Calculations with r2SCAN in VASP 6.6.1 provide the minimum direct gap, electron affinity and ionisation energy of 6 films that contain aluminium, which are given in the table below. Structural relaxation was carried out beforehand, with PBEsol.

```
crystal           crystal structure                   film  minimum direct gap (eV)  electron affinity (eV)  ionisation energy (eV)
Y3Al3S2O7(11-20)                  –  8 Å, S at the surface                    3.679                    4.19                   7.752
LiAlS2(11-20)                  P3m1                 11.3 Å                    2.987                    3.48                   6.345
ScAlN2(110)                  P4/mmm                  6.4 Å                    1.731                    1.97                   3.705
AlGaInN3(001)                  P2_1                  4.9 Å                    1.678                    4.38                   6.063
Al3In2P5(11-20)                 R3m                  6.0 Å                    0.846                    4.91                   5.734
Al4GaAs5(100)                   I-4                  4.5 Å                    0.493                    4.60                   4.788
```

The largest minimum direct gap is found for Y3Al3S2O7(11-20) and the smallest for Al4GaAs5(100). As the electron affinity increases, the minimum direct gap mostly decreases. Compare Y3Al3S2O7(11-20) with ScAlN2(110). The electron affinity is larger for Y3Al3S2O7(11-20) (4.19 eV, against 1.97 eV), while the minimum direct gap of Y3Al3S2O7(11-20) is larger (3.679 eV, against 1.731 eV).